Volume per atom, density and formation energy of crystals that contain sodium

The table below lists the volume per atom, density and formation energy of 6 crystals that contain sodium, all calculated with r2SCAN+rVV10 in VASP.

```
crystal,structure,volume per atom (Å³),density (g/cm³),formation energy (eV/atom)
NaMgBO3,C2/c,9.729,3.018,-2.703
Na4SeS5,Cm,21.040,2.614,-0.866
NaAl2As2,R-3m,22.024,3.420,-0.348
Na2CaH2Cl2,P4/mmm,23.175,1.627,-1.289
NaSn2As2,R-3m,25.432,5.357,-0.328
NaBi2,cubic Laves,33.956,7.188,-0.127
```

Of all the crystals here, NaMgBO3 has the lowest formation energy, -2.703 eV/atom, and NaBi2 the highest, -0.127 eV/atom. As a rule, though with exceptions, the formation energy is higher where the density is higher. Compare NaMgBO3 and Na4SeS5: NaMgBO3 has a density of 3.018 g/cm³ and Na4SeS5 one of 2.614 g/cm³, so NaMgBO3 has the higher density. Its formation energy is lower, though: -2.703 eV/atom for NaMgBO3, -0.866 eV/atom for Na4SeS5.